**The minimum direct gap and ionisation energy of films that contain aluminium**

The table below lists the minimum direct gap and ionisation energy of 8 films that contain aluminium, all calculated with WC in SIESTA 5.4.2. The crystal structures had been relaxed beforehand with PBEsol.

```
crystal          crystal structure    film  minimum direct gap (eV)  ionisation energy (eV)
Al4C3(11-20)                  R-3m   6.7 Å                     1.66                   4.715
AlCuO2(11-20)             P6_3/mmc   7.1 Å                     1.62                   4.891
GaAlAs2(11-20)                P3m1  10.0 Å                     1.56                   5.205
AlGaPN(11-20)                 P3m1   5.2 Å                     1.26                   5.304
Al2Ga2GeO8(001)               C2/m   7.6 Å                     1.22                   6.750
AlGaSbAs(11-20)               P3m1   6.3 Å                     0.86                   4.947
Al2TeC(11-20)                  R3m   7.2 Å                     0.85                   4.574
AlGa2P2N(11-20)               P3m1   5.5 Å                     0.58                   5.180
```

- Looking down the ionisation energy column, the largest value belongs to Al2Ga2GeO8(001) (6.750 eV) and the smallest to Al2TeC(11-20) (4.574 eV).
- Sorting by minimum direct gap leaves the ionisation energy scattered without a clear pattern.
- On average, the ionisation energy is 5.477 eV for the 5 crystals that contain gallium and 4.727 eV for the rest.